All entries are calculated values: the density and band gap of 9 crystals of space group I-42d, computed with r2SCAN using the unnamed plane-wave code.

| crystal | density (g/cm³) | band gap (eV) |
|---|---|---|
| TlAgSe2 | 6.671 | 0.000 |
| Tl2GeTe | 7.172 | 0.000 |
| BeSnSb2 | 5.471 | 0.286 |
| Cd2TeSe | 5.614 | 1.035 |
| CaSiP2 | 2.495 | 1.644 |
| AlAgSe2 | 4.938 | 1.786 |
| LiInTe2 | 4.687 | 1.911 |
| MgZnS2 | 3.026 | 3.393 |
| Mg2ZrO4 | 3.570 | 4.360 |

With 7.172 g/cm³, Tl2GeTe has the highest density of all entries, whereas the density of CaSiP2, 2.495 g/cm³, is the lowest. Density and band gap are negatively correlated in this set: crystals whose density is higher mostly have a smaller band gap. One exception concerns LiInTe2 and CaSiP2. The density is higher for LiInTe2 (4.687 g/cm³) than for CaSiP2 (2.495 g/cm³), whereas the band gap is larger for LiInTe2 (1.911 eV) than for CaSiP2 (1.644 eV). Separating the 3 crystals that contain tellurium from the others gives mean densities of 5.824 g/cm³ and 4.362 g/cm³, respectively.